### Calculated Young's modulus and formation energy of crystals of space group P31m

In this example we look at 6 crystals of space group P31m. For each of them the table gives the Young's modulus and formation energy, all calculated with PBE using CP2K.

```
crystal	Young's modulus (GPa)	formation energy (eV/atom)
Si6GeSn5	93.25	0.180
Si6Ge5Sn	125.04	0.093
GaIn5P6	84.60	-0.294
Al6Sb3As2P	85.29	-0.314
Al6SbAs3P2	99.57	-0.486
Al3Ga2InP6	113.22	-0.509
```

Knowing the Young's modulus of a crystal in this table does not tell us much about its formation energy, since the two show no clear relation here. Averaged over the 3 crystals that contain aluminium, the formation energy is -0.436 eV/atom. For all the other crystals, the average is -0.007 eV/atom.